**Computed shear modulus and lattice parameter a for crystals with the Heusler structure**

The table lists 15 crystals with the Heusler structure with their shear modulus and lattice parameter a. All values come from LDA calculations run in Quantum ESPRESSO.

```
crystal  shear modulus (GPa)  a (Å)
LiAg2Ge                28.61   6.22
TaNi2Pb                36.12   6.14
ScPd2Sn                36.36   6.43
HfInPd2                40.84   6.44
LiIn2Ir                45.19   6.37
LiCu2Ge                49.16   5.72
Al2CuRh                55.76   5.89
ScGaNi2                57.35   5.89
HfAlCu2                58.00   6.07
ScAlCu2                58.23   6.05
TaInNi2                62.94   6.04
LiAl2Ru                67.11   5.92
TiAlCu2                67.55   5.89
Al2CoCu                73.42   5.71
LiCo2Ge               112.69   5.46
```

The shear modulus and the lattice parameter a tend to go opposite ways. A higher shear modulus usually comes with a smaller lattice parameter a. There can be exceptions. Not every pair follows this. For TaInNi2, the shear modulus is 62.94 GPa, above the 49.16 GPa of LiCu2Ge. But the lattice parameter a of TaInNi2 is 6.04 Å, which is larger than the 5.72 Å of LiCu2Ge.